Lattice parameter a and minimum direct gap for a set of crystals of space group P3m1 that contain selenium

Listed below are the lattice parameter a and minimum direct gap of 9 crystals of space group P3m1 that contain selenium, as calculated with rSCAN in GPAW. Mean atomic masses are derived from the formulas and do not come from the calculations.

| crystal | a (Å) | mean atomic mass (u) | minimum direct gap (eV) |
|---|---|---|---|
| Cd3Te2Se | 4.532 | 111.90 | 0.695 |
| Cd2TeSe | 4.479 | 107.85 | 0.629 |
| CdPbSe2 | 4.350 | 119.39 | 1.870 |
| Zn3Te2Se | 4.216 | 88.39 | 1.096 |
| ZnCdSe2 | 4.146 | 83.93 | 1.203 |
| MgZnSe2 | 4.094 | 61.91 | 2.289 |
| MgZn2Se3 | 4.061 | 65.33 | 2.095 |
| Zn3TeSeS | 4.040 | 72.46 | 0.877 |
| Zn2SeS | 3.891 | 60.45 | 2.099 |

Crystals with a higher mean atomic mass mostly have a smaller minimum direct gap, though not every pair follows this. Not every pair follows this. CdPbSe2 has a higher mean atomic mass than Zn3TeSeS, 119.39 u against 72.46 u, yet its minimum direct gap is larger: 1.870 eV against 0.877 eV. Of all entries, MgZnSe2 has the largest minimum direct gap (2.289 eV) and Cd2TeSe the smallest (0.629 eV).